Computed shear modulus, mean nearest-neighbour distance and minimum optical phonon frequency of selected crystals that contain magnesium

The table lists the shear modulus, mean nearest-neighbour distance and minimum optical phonon frequency of 9 crystals that contain magnesium, calculated with PBE+D3(BJ) in VASP 6.6.1.

| crystal | shear modulus (GPa) | mean nearest-neighbour distance (Å) | min. optical phonon at Γ (cm⁻¹) |
|---|---|---|---|
| Mg3Te2Se (P3m1) | 12 | 2.665 | 31.03 |
| MgCdI2Br2 (Pmm2) | 6 | 2.649 | 26.57 |
| Mg2AsI (R3m) | 10 | 2.602 | 40.49 |
| Mg2AsBr (R3m) | 10 | 2.552 | 46.51 |
| CaMgCl4 (P2/m) | 11 | 2.550 | 74.54 |
| MgCdCl4 (P2/m) | 11 | 2.537 | 64.66 |
| MgSnS2 (I4mm) | 20 | 2.512 | 50.77 |
| Mg2PCl (R3m) | 12 | 2.451 | 69.35 |
| MgZnH4O4 (P2/m) | 38 | 1.200 | 147.59 |

The data show a general trend of mean nearest-neighbour distance falling with increasing shear modulus. Compared with Mg2AsBr, Mg3Te2Se has a higher shear modulus (12 GPa against 10 GPa), while its mean nearest-neighbour distance is larger (2.665 Å against 2.552 Å). The shear modulus of MgZnH4O4, 38 GPa, is the maximum of the set. The minimum, 6 GPa, belongs to MgCdI2Br2.